### Crystals of four elements: band gap and density

Calculations with LDA in GPAW 26.7.0 gave the band gap and density of 11 crystals of four elements, which are listed in the table.

```
crystal            band gap (eV)  density (g/cm³)
Be2SiSnN4 (I-4)             3.12              4.9
Al2InBi2As (Cm)             0.00              6.2
CuCSN (P6_3mc)              1.72              3.2
Ni2PdPtSi4 (Pm)             0.00              8.4
ScNbSi2O8 (I-4m2)           3.09              4.4
PtSiSnC (R3m)               0.00              9.9
CsKMgSe2 (P-4m2)            1.54              3.7
CaGaGeH (P3m1)              0.22              4.6
Li2AlGaTe4 (I-4)            1.63              4.5
In6As4PN (Pmm2)             0.00              5.9
TiTaSi2Ge2 (F222)           0.00              8.2
```

A higher density tended to go with a smaller band gap in this table. Not every pair followed it. Be2SiSnN4 had a higher density than CsKMgSe2 (4.9 g/cm³ against 3.7 g/cm³), but a band gap of 3.12 eV, which was larger than the 1.54 eV of CsKMgSe2.